Here are 9 point defects in crystals that contain aluminium. The maximum shift of a host atom and outward shift of the neighbours in each row come from MACE-MPA-0 calculations run in MACE 0.3.16.

| crystal | crystal structure | defect | max. shift of a host atom (Å) | mean outward shift of neighbours (Å) |
|---|---|---|---|---|
| Al2GaInSe6 | R3 | In-on-Al antisite (site 2 of 2), cell of 40 atoms | 0.189 | 0.15 |
| ZrAl6W | C2/m | Zr-on-Al antisite (next to 8 Al, 3 W and 1 Zr), +1% biaxial strain in the (001) plane, cell of 24 atoms | 0.139 | 0.04 |
| La2AlCo2As | P4mm | As vacancy, cell of 23 atoms | 0.139 | 0.03 |
| AlCu | R-3m | Cu vacancy, cell of 31 atoms | 0.057 | 0.00 |
| AlPt3 | P4/mbm | Al vacancy, cell of 31 atoms | 0.052 | -0.02 |
| TiTa4Al18W | Cmmm | Al vacancy (next to 8 Al and 4 Ta), cell of 47 atoms | 0.128 | -0.05 |
| Al5As4P | Cm | P-on-As antisite (site 4 of 4), cell of 30 atoms | 0.075 | -0.07 |
| Al6GaAs2P5 | R3m | Al vacancy (site 3 of 6), cell of 41 atoms | 0.189 | -0.14 |
| Al2Ga3InP6 | P3m1 | P vacancy (site 4 of 6), cell of 35 atoms | 0.323 | -0.30 |

The maximum shift of a host atom ranges from 0.052 Å for the Al vacancy in AlPt3 up to 0.323 Å for the P vacancy in Al2Ga3InP6. No clear link between the outward shift of the neighbours and the maximum shift of a host atom shows up in these rows. If we group by whether the crystals contain gallium, the 3 that do average 0.234 Å in maximum shift of a host atom, and the others 0.098 Å.